The table lists the lattice parameter a, density and bulk modulus of 9 crystals with the cubic perovskite structure that contain fluorine. All values were calculated with r2SCAN in the unnamed plane-wave code.

<table>
<tr><th>crystal</th><th>a (Å)</th><th>density (g/cm³)</th><th>bulk modulus (GPa)</th></tr>
<tr><td>NaMgF3</td><td>3.887</td><td>2.9</td><td>79.2</td></tr>
<tr><td>KMnF3</td><td>4.176</td><td>3.4</td><td>72.1</td></tr>
<tr><td>KNiF3</td><td>4.008</td><td>4.0</td><td>89.3</td></tr>
<tr><td>KZnF3</td><td>4.046</td><td>4.0</td><td>84.6</td></tr>
<tr><td>KCdF3</td><td>4.386</td><td>4.1</td><td>65.7</td></tr>
<tr><td>RbMnF3</td><td>4.225</td><td>4.3</td><td>71.8</td></tr>
<tr><td>KPdF3</td><td>4.237</td><td>4.4</td><td>81.0</td></tr>
<tr><td>CsSnF3</td><td>4.733</td><td>4.8</td><td>48.1</td></tr>
<tr><td>RbCdF3</td><td>4.415</td><td>4.9</td><td>65.8</td></tr>
</table>

KNiF3 has the highest bulk modulus in the table, at 89.3 GPa. CsSnF3 has the lowest, at 48.1 GPa. As a rule, a larger lattice parameter a goes with a lower bulk modulus in this table.

KZnF3 and NaMgF3 go against this tendency. The lattice parameter a of KZnF3 is larger, at 4.046 Å against 3.887 Å. Yet its bulk modulus is higher, at 84.6 GPa against 79.2 GPa. The comparison of KPdF3 with KMnF3 also runs against the tendency. The lattice parameter a is 4.237 Å for KPdF3 and 4.176 Å for KMnF3, so it is larger for KPdF3. The bulk modulus is 81.0 GPa for KPdF3 and 72.1 GPa for KMnF3, so it is higher for KPdF3. Of the crystals in the table, 5 contain potassium. For these, the bulk modulus averages 78.5 GPa. For the rest, it averages 66.2 GPa.